For 9 films with (110) faces, we calculated the surface energy, work function and mean nearest-neighbour distance with PBEsol, using the unnamed code. The results are collected in the table.

\begin{tabular}{lrrrrr}
\hline
crystal & crystal structure & film & surface energy (J/m²) & work function (eV) & mean nearest-neighbour distance (Å) \\
\hline
W3Mo2(110) & I4/mmm & 4.4 Å & 3.3 & 4.57 & 2.5655 \\
AlCoAg(110) & I4mm & 12.2 Å & 1.7 & 4.69 & 2.4523 \\
TiVGe4(110) & F222 & 8.5 Å & 1.8 & 4.10 & 2.5223 \\
NiW(110) & P4/mmm & 9.4 Å & 3.1 & 4.49 & 2.5450 \\
InN(110) & rock salt & 9.9 Å & 1.7 & 4.42 & 2.2419 \\
MoB4(110) & Immm & 7.6 Å & 2.3 & 5.10 & 1.8229 \\
Au(110) & fcc & 10.1 Å & 1.3 & 5.08 & 2.8171 \\
Al4Ni5Cu(110) & P4/mmm & 4.1 Å & 1.9 & 4.79 & 2.4160 \\
PdPt2(110) & I4/mmm & 3.9 Å & 2.2 & 5.65 & 2.6761 \\
\hline
\end{tabular}

The mean nearest-neighbour distance does not follow the work function in any clear way here. A close work function does not mean a close mean nearest-neighbour distance. For MoB4(110), the work function is 5.10 eV and the mean nearest-neighbour distance 1.8229 Å, for Au(110) the work function is 5.08 eV and the mean nearest-neighbour distance 2.8171 Å.